The table below lists the bulk modulus and elastic constant C11 of 9 crystals that contain aluminium. I calculated all values with PBEsol in the unnamed code.

```
crystal	bulk modulus (GPa)	C11 (GPa)
AlNi2W (Heusler)	231.1	252
AlGa2InO6 (P-3m1)	198.1	296
TiAlCo2 (P4/mmm)	191.9	334
ScAl2InN4 (P3m1)	164.6	265
Al5CuRuW (P4/mmm)	163.7	256
LaAlGe (I4_1md)	78.8	115
AlGaIn4As6 (P3m1)	59.2	100
Al2GaSb2As (P3m1)	57.9	107
Al2In4Sb5P (P3m1)	48.5	81
```

I see a tendency for bulk modulus and elastic constant C11 to go up together, with some exceptions. There are exceptions, such as AlNi2W and TiAlCo2: AlNi2W has the higher bulk modulus (231.1 GPa against 191.9 GPa), yet its elastic constant C11 is lower (252 GPa against 334 GPa). Of all entries, AlNi2W has the highest bulk modulus, at 231.1 GPa, and Al2In4Sb5P the lowest, at 48.5 GPa.